### Calculated minimum direct gaps for crystals that contain lithium

This entry collects minimum direct gaps of 8 crystals that contain lithium. We calculated everything with G0W0@LDA, using ABINIT 10.8.3. All geometries had been relaxed with PBE before this step. Mean atomic mass comes straight from the formula, not from the calculations.

| crystal | structure | mean atomic mass (u) | minimum direct gap (eV) |
|---|---|---|---|
| NaLiO | half-Heusler | 15.31 | 5.2 |
| LiMgF3 | cubic perovskite | 17.65 | 7.5 |
| NaLiS | half-Heusler | 20.66 | 4.8 |
| LiCl | rock salt | 21.20 | 8.9 |
| LiZnF3 | cubic perovskite | 25.86 | 3.1 |
| LiCdF3 | cubic perovskite | 35.27 | 4.3 |
| Li2Te | antifluorite | 47.16 | 4.5 |
| LiAuCl2 | P3m1 | 68.70 | 2.9 |

LiCl comes out with the largest minimum direct gap, 8.9 eV. The smallest minimum direct gap belongs to LiAuCl2, at 2.9 eV. Mean atomic mass and minimum direct gap tend to move in opposite directions here: where the mean atomic mass is higher, the minimum direct gap is mostly smaller. Compare LiCl with NaLiO: mean atomic mass is 21.20 u and 15.31 u, minimum direct gap is 8.9 eV and 5.2 eV. So LiCl has the higher mean atomic mass but the larger minimum direct gap.